Effective hole mass and minimum direct gap for a set of crystals of four elements

The following table presents calculated values of the effective hole mass and minimum direct gap for 10 crystals of four elements. The calculations were performed in GPAW with PBEsol. Structural relaxation had been carried out beforehand with LDA, and the resulting structures were used without further change. The mean atomic mass listed in the table is not a result of the calculations but follows directly from the chemical formula.

```
crystal      structure  hole mass (mₑ)  minimum direct gap (eV)  mean atomic mass (u)
Ge4SN4O             Cm            2.08                      2.8                    39
Be3CdSe3S          R3m            0.47                      2.7                    51
ScGaIn2O6           R3            1.97                      2.7                    44
SrTi2PbO6        Fm-3m            0.94                      2.0                    49
Li2NbBiO6          R-3            1.99                      1.9                    41
YScGaN3           Imm2            0.44                      1.5                    41
Ta2VSbO10           Pm            1.76                      1.3                    50
Al3SbAsP          Imm2            0.25                      1.2                    51
MgZn2CdO4           Pm            0.53                      0.7                    41
ZnCd3Te2Se2       Cmm2            0.15                      0.6                   102
```

The effective hole mass ranges from 0.15 mₑ for ZnCd3Te2Se2 to 2.08 mₑ for Ge4SN4O. A tendency can be observed for the mean atomic mass to be lower in crystals whose effective hole mass is larger, though not without exceptions.

Compared with YScGaN3, Ta2VSbO10 has the larger effective hole mass (1.76 mₑ against 0.44 mₑ) and nevertheless the higher mean atomic mass (50 u against 41 u), contrary to the tendency. The same irregularity appears for ScGaIn2O6 relative to MgZn2CdO4. Here ScGaIn2O6 has the larger effective hole mass of the two, with 1.97 mₑ against 0.53 mₑ, and yet its mean atomic mass is higher, amounting to 44 u as against 41 u for MgZn2CdO4. Among the 6 crystals that contain oxygen, the effective hole mass averages 1.54 mₑ, whereas the remaining crystals average 0.33 mₑ.